The table below lists the change in volume per atom and distance to the site's neighbours of 12 point defects in crystals that contain nitrogen, all calculated with MACE-MPA-0 in MACE 0.3.16.

| crystal | crystal structure | defect | change in volume (%) | mean distance to neighbours (Å) |
|---|---|---|---|---|
| Ga3PN2 | P3m1 | Si-doped, cell of 36 atoms | -0.288 | 1.811 |
| Ta2NbN3 | P-6 | O-doped, cell of 36 atoms | 0.288 | 2.202 |
| NbN | WC type | 12.5% C, −0.5% biaxial strain in the (0001) plane | 0.341 | 2.233 |
| Ta5NbN6 | P-62m | 5.56% C | 0.516 | 2.142 |
| Al5InN6 | P3m1 | 4.17% O | 0.641 | 2.011 |
| Ge3N4 | Fd-3m | C-doped, cell of 28 atoms | 0.795 | 1.960 |
| Nb2CN | R-3m | Zr-doped, cell of 28 atoms | 0.869 | 2.278 |
| Sc4InN5 | C2/m | C-doped, cell of 30 atoms | 1.075 | 2.293 |
| TaNbN | P31m | S-doped, cell of 27 atoms | 2.713 | 2.345 |
| TiMo3N4 | P-6m2 | Bi-doped, cell of 32 atoms | 3.318 | 2.407 |
| Sn3N4 | P6_3/m | S-doped, cell of 28 atoms | 3.752 | 2.484 |
| Al2Ga2AsN3 | Cm | 25% Pb | 6.370 | 2.263 |

A larger change in volume per atom tended to go with a larger distance to the site's neighbours in this set. Comparing C-doped Ge3N4 with O-doped Ta2NbN3 went against the tendency: the change in volume per atom of C-doped Ge3N4 was larger (0.795 % against 0.288 %), yet its distance to the site's neighbours was smaller (1.960 Å against 2.202 Å). A further deviation appeared when Al2Ga2AsN3 with 25% Pb was compared with S-doped TaNbN. The distance to the site's neighbours of Al2Ga2AsN3 with 25% Pb came out smaller (2.263 Å against 2.345 Å), although Al2Ga2AsN3 with 25% Pb had the larger change in volume per atom (6.370 % against 2.713 %). The largest distance to the site's neighbours in the table was found for S-doped Sn3N4 (2.484 Å), the smallest distance to the site's neighbours for Si-doped Ga3PN2 (1.811 Å).